# Table of mean nearest-neighbour distance and formation energy: crystals that contain nitrogen

For this sheet I ran LDA calculations in CP2K on 12 crystals that contain nitrogen. The table gives the resulting mean nearest-neighbour distance and formation energy.

| crystal | structure | mean nearest-neighbour distance (Å) | formation energy (eV/atom) |
|---|---|---|---|
| IN2O | R-3m | 1.9918 | 1.3591 |
| InB3P2N2 | P-6m2 | 1.8465 | 0.4835 |
| AlIn3Sb3N | R3m | 2.3121 | -0.0321 |
| Al2Ga3Sb2N3 | R3m | 2.0605 | -0.3405 |
| GaInN2 | R3m | 1.9841 | -0.4246 |
| B2PN | P3m1 | 1.6784 | -0.4781 |
| Ga2NCl | Pmn2_1 | 2.1397 | -0.5651 |
| AlGaBN3 | P3m1 | 1.7215 | -1.0785 |
| ScBN2 | P-62m | 1.6158 | -1.1694 |
| Sc2GaInN4 | C2 | 2.1735 | -1.2281 |
| Y2ScInN4 | Pmmm | 2.3097 | -1.6311 |
| YSc2AlN4 | C2/m | 2.1731 | -1.9890 |

Knowing the mean nearest-neighbour distance of a crystal in this table tells me little about its formation energy.

These results say nothing about whether each crystal can be made. A few exist only on paper.